Calculations with PBE+U in VASP were carried out for 11 crystals of three elements. The table gives the resulting formation energy and net spin moment per atom outside the frozen 4f shells. The column for mean atomic mass requires no calculation of the kind described above. It is determined by the formula.

```
crystal,mean atomic mass (u),formation energy (eV/atom),"net moment per atom, without frozen 4f (μB)"
NdEuC12 (Fm-3m),31.5,2.019,0.504
TbVO4 (I4_1/amd),45.6,-3.214,0.000
PrCrO3 (Pnma),48.2,-3.131,0.000
PrNiO3 (Pnma),49.5,-2.426,0.200
HoFeO3 (Pnma),53.8,-2.903,0.000
ErCoO3 (Pnma),54.8,-2.675,0.000
NdEuCo17 (R3m),68.3,-0.001,0.986
EuEr2O4 (Pnma),78.6,-3.775,1.000
EuTb2Zn11 (Immm),84.9,-0.312,0.534
GdErSn (P6_3/mmc),147.7,-0.572,2.803
Gd4TbTl3 (I4/mcm),175.1,-0.297,3.772
```

Crystals with a higher mean atomic mass tend to have a larger net spin moment per atom outside the frozen 4f shells as well. HoFeO3 and NdEuC12 run against this tendency. HoFeO3 has the higher mean atomic mass of the two (53.8 u against 31.5 u), yet its net spin moment per atom outside the frozen 4f shells is smaller (0.000 μB against 0.504 μB). Another exception concerns ErCoO3 and PrNiO3. Of the two, ErCoO3 has the higher mean atomic mass, 54.8 u as opposed to 49.5 u. Its net spin moment per atom outside the frozen 4f shells, however, is smaller than that of PrNiO3, at 0.000 μB against 0.200 μB.